For 7 point defects in crystals that contain oxygen we calculated the change in volume per atom, substitution energy and gap between filled and empty levels with PBE, using VASP 6.6.1, and the results are collected in the following table.

```
crystal	crystal structure	defect	change in volume (%)	substitution energy (eV)	gap between filled and empty levels (eV)
NaLiN2O6	R-3	Cd-doped, cell of 40 atoms	4.207	3.42	0.04
TaNbB2O8	I-4m2	Sn-doped, cell of 48 atoms	1.033	6.93	0.00
LiO	P6_3/mmc	S-doped, cell of 32 atoms	6.921	1.74	1.52
MgZnO2	P-6m2	N-doped, cell of 32 atoms	0.205	5.23	0.00
Li16Nb2N8O	R-3	S-doped, cell of 27 atoms	7.939	0.98	0.31
ZrHfO4	P-4m2	Bi-doped, cell of 24 atoms	3.113	8.05	0.19
KNbO3	R3m	Ta-doped, cell of 35 atoms	-0.348	-0.52	2.41
```

The substitution energy and the gap between filled and empty levels mostly move in opposite directions here. Bi-doped ZrHfO4 and N-doped MgZnO2 go against this. Although Bi-doped ZrHfO4 has the higher substitution energy of the two, 8.05 eV against 5.23 eV, its gap between filled and empty levels is larger, 0.19 eV against 0.00 eV. All defects are neutral, and their energies refer to atoms exchanged with the pure elements.